# Defect formation energy, maximum shift of a host atom and outward shift of the neighbours for a set of platinum vacancies

For 10 platinum vacancies, the defect formation energy, maximum shift of a host atom and outward shift of the neighbours were calculated with PBEsol using the unnamed plane-wave code, and the results are collected in the following table.

```
crystal	crystal structure	defect	defect formation energy (eV)	max. shift of a host atom (Å)	mean outward shift of neighbours (Å)
PtBi	NiAs type	Pt vacancy, cell of 47 atoms	0.10	0.08	-0.04
Pt3Sn4	R-3m	Pt vacancy (next to 1 Pt and 7 Sn), cell of 27 atoms	0.50	0.19	-0.08
PdPtGe	Pm	Pt vacancy (site 2 of 3), cell of 26 atoms	0.90	0.22	-0.10
LaPtBi	half-Heusler	Pt vacancy, cell of 23 atoms	1.11	0.12	-0.04
Pt4Os	R-3m	Pt vacancy (next to 12 Pt), cell of 34 atoms	1.15	0.06	-0.05
NiPtSi2	Pm	Pt vacancy (site 3 of 3), cell of 23 atoms	2.08	0.13	-0.11
Fe6CoPt	R-3m	Pt vacancy, cell of 31 atoms	2.45	0.16	-0.07
PtRu3	Imm2	Pt vacancy, cell of 35 atoms	2.51	0.09	-0.05
YPt2Si2	P4/nmm	Pt vacancy (5-fold site), cell of 29 atoms	3.14	0.30	-0.27
Ti2Al2Cu2PtIr	P-4m2	Pt vacancy, cell of 31 atoms	3.33	0.09	-0.08
```

On the whole, a larger maximum shift of a host atom goes with a smaller outward shift of the neighbours in this table. For the Pt vacancy in Pt3Sn4 and the Pt vacancy in NiPtSi2 the tendency does not hold. With 0.19 Å, the maximum shift of a host atom of the Pt vacancy in Pt3Sn4 is larger than the 0.13 Å of the Pt vacancy in NiPtSi2, yet its outward shift of the neighbours, -0.08 Å, is larger than -0.11 Å.